Calculated mean nearest-neighbour distance and surface energy for films that contain indium

Below are the mean nearest-neighbour distance and surface energy of 14 films that contain indium. None of these numbers are measured. They come from PET-OMat-S calculations done in UPET 0.3.1.

| crystal | crystal structure | film | mean nearest-neighbour distance (Å) | surface energy (J/m²) |
|---|---|---|---|---|
| AlInBAs3(100) | Imm2 | 9.6 Å | 2.326 | 0.467 |
| In3SbAsP(100) | Imm2 | 4.4 Å | 2.610 | 0.353 |
| MgGaInO4(11-20) | R3m | 8.4 Å | 1.978 | 1.115 |
| AlGaIn2P4(11-20) | P3m1 | 8.1 Å | 2.420 | 0.547 |
| AlGa3InP5(11-20) | R3m | 5.9 Å | 2.378 | 0.739 |
| La3In(111) | Cu3Au type | 14.7 Å | 3.485 | 0.604 |
| Ga3InC3(11-20) | P-6m2 | 3.4 Å | 1.962 | 1.025 |
| InHgPSe(11-20) | R3m | 10.5 Å | 2.558 | 0.323 |
| InAs(10-10) | wurtzite | 3.7 Å | 2.640 | 0.346 |
| AlIn2As3(010) | Imm2 | 18.9 Å | 2.551 | 0.474 |
| InP(110) | zinc blende | 16.8 Å | 2.564 | 0.582 |
| InTe(101) | I4/mcm | 8.3 Å | 2.899 | 0.290 |
| AlIn2N3(100) | Cmc2_1 | 5.1 Å | 1.979 | 1.486 |
| ZnAlInO4(11-20) | R3m | 4.9 Å | 1.906 | 1.146 |

The highest surface energy in the table belongs to AlIn2N3(100) (1.486 J/m²), and the lowest to InTe(101) (0.290 J/m²). Crystals with a larger mean nearest-neighbour distance tend to have a lower surface energy, though this is a tendency rather than a strict rule. An example that does not fit is La3In(111) against InHgPSe(11-20): 3.485 Å against 2.558 Å in mean nearest-neighbour distance, but 0.604 J/m² against 0.323 J/m² in surface energy, so the surface energy of La3In(111) is higher. AlInBAs3(100) and InP(110) break the pattern as well. Although InP(110) has the larger mean nearest-neighbour distance (2.564 Å, compared with 2.326 Å for AlInBAs3(100)), its surface energy of 0.582 J/m² is higher than the 0.467 J/m² of AlInBAs3(100). Splitting the table helps here: the 4 crystals that contain arsenic average 0.410 J/m² in surface energy, the others 0.786 J/m².